This table brings together the band gaps of 8 crystals of three elements. The numbers come from calculations with WC in FLEUR MaX-R8.1. Structural relaxation was done in a separate step with r2SCAN, ahead of these calculations. The column with the mean atomic mass needs no calculation, since it follows from the chemical formula.

| crystal | structure | band gap (eV) | mean atomic mass (u) |
|---|---|---|---|
| NbCoSi | half-Heusler | 0.8 | 60 |
| Ce2HfO6 | P-3m1 | 1.6 | 62 |
| Ga4As3P | Amm2 | 0.6 | 67 |
| FeCo2Pd | I4/mmm | 0.0 | 70 |
| La2CdS4 | spinel | 1.0 | 74 |
| Nb2Co3Ru | P6_3/mmc | 0.0 | 77 |
| TaAl3Ag2 | P4mm | 0.0 | 80 |
| Hf3CN2 | P-3m1 | 0.0 | 96 |

Sorting the table by mean atomic mass shows that the band gap mostly goes the other way, so a higher mean atomic mass tends to go with a smaller band gap. An exception to this trend shows up with La2CdS4 and Ga4As3P. Although La2CdS4 has the higher mean atomic mass of the two (74 u against 67 u), its band gap is larger, at 1.0 eV against 0.6 eV.